## Calculated maximum zone-centre phonon frequency without LO shift, Poisson's ratio, Debye temperature and Young's modulus of crystals that contain lead

The following values of maximum zone-centre phonon frequency without LO shift, Poisson's ratio, Debye temperature and Young's modulus for 16 crystals that contain lead are calculated, not measured. The calculations used PBEsol as implemented in VASP. Some of the crystals here exist only on paper, and calculations of this sort cannot show which of them can be made.

| crystal | max. phonon at Γ, no LO shift (cm⁻¹) | Poisson's ratio | elastic Debye temperature (K) | Young's modulus (GPa) |
|---|---|---|---|---|
| YCdPb (half-Heusler) | 152.0 | 0.4351 | 103.50 | 20 |
| PbBr2 (fluorite) | 115.1 | 0.3731 | 135.20 | 28 |
| GePb2C (P-4m2) | 429.2 | 0.3980 | 140.85 | 35 |
| Pb5Te4Se (R-3m) | 130.2 | 0.2519 | 188.84 | 69 |
| ZnPbSe2 (R-3m) | 162.8 | 0.3415 | 204.65 | 63 |
| Pb3Se2S (P-3m1) | 200.5 | 0.2654 | 214.00 | 79 |
| Sn4Pb2Te3Se3 (P2/m) | 143.6 | 0.2547 | 217.32 | 73 |
| CaPbO2 (Pmma) | 326.1 | 0.3620 | 219.87 | 54 |
| SnPb2Se2S (Immm) | 186.4 | 0.2658 | 226.73 | 79 |
| MgPbSeS (P-6m2) | 346.7 | 0.3125 | 241.79 | 69 |
| TiPbSeO2 (P4mm) | 445.9 | 0.3397 | 292.59 | 96 |
| Sc3GaPb (Pm-3m) | 352.5 | 0.2391 | 295.08 | 93 |
| BaNb2PbO6 (Fm-3m) | 720.7 | 0.3454 | 410.24 | 178 |
| Ba2SnPbO6 (Fm-3m) | 707.5 | 0.2485 | 429.26 | 198 |
| BaZr2PbO6 (Pmm2) | 708.6 | 0.2862 | 433.27 | 185 |
| Si9Pb (Imm2) | 497.1 | 0.2512 | 442.47 | 123 |

Of the crystals listed, Ba2SnPbO6 has the highest Young's modulus (198 GPa) and YCdPb the lowest (20 GPa). Crystals with a higher Young's modulus generally have a higher Debye temperature as well, though not without exception.

The tendency does not hold for Pb3Se2S and MgPbSeS. Although Pb3Se2S has a higher Young's modulus (79 GPa, against 69 GPa for MgPbSeS), its Debye temperature of 214.00 K is lower than the 241.79 K of MgPbSeS. The 3 crystals that contain barium have a mean Young's modulus of 187 GPa. For the remainder the mean is 68 GPa.